## Calculated density and volume per atom for a set of crystals that contain oxygen

For 10 crystals that contain oxygen, density and volume per atom were calculated with MACE-MPA-0 in MACE 0.3.16 and are tabulated below. The mean atomic mass is not a calculated result but follows from the formula.

\begin{tabular}{lrrr}
\hline
crystal & density (g/cm³) & mean atomic mass (u) & volume per atom (Å³) \\
\hline
Si2P2O (Cmc2\_1) & 2.36 & 26.82 & 18.885 \\
Zr3GeO8 (P-4m2) & 5.71 & 39.52 & 11.493 \\
Sc2PdSnO6 (P-6m2) & 5.35 & 41.10 & 12.762 \\
Mg2Te3O8 (C2/c) & 4.69 & 43.03 & 15.241 \\
ZrSO (half-Heusler) & 4.80 & 46.43 & 16.056 \\
LaMg2TaO6 (R-3) & 5.85 & 46.45 & 13.179 \\
Ca2TaInO6 (P4/mmm) & 5.69 & 47.19 & 13.762 \\
Ba2YCu3O8 (P4/mmm) & 6.28 & 48.73 & 12.894 \\
W2SiGeO8 (P3m1) & 3.57 & 49.70 & 23.086 \\
BaZrAg2O4 (C2/m) & 5.58 & 63.54 & 18.917 \\
\hline
\end{tabular}

Where the volume per atom is larger, the density is usually lower. Counter to this, the density of BaZrAg2O4 (5.58 g/cm³) is higher than that of Mg2Te3O8 (4.69 g/cm³), although BaZrAg2O4 has the larger volume per atom (18.917 Å³ against 15.241 Å³). BaZrAg2O4 has more volume per atom than Mg2Te3O8, yet a higher density. The reason is its mean atomic mass of 63.54 u, compared with 43.03 u. Despite similar volumes per atom, 18.885 Å³ and 18.917 Å³, the density of Si2P2O (2.36 g/cm³) differs clearly from that of BaZrAg2O4 (5.58 g/cm³). Extremes of volume per atom: W2SiGeO8 at 23.086 Å³ and Zr3GeO8 at 11.493 Å³.

Some of these crystals exist only on paper, and calculations of this kind do not show whether all can be made.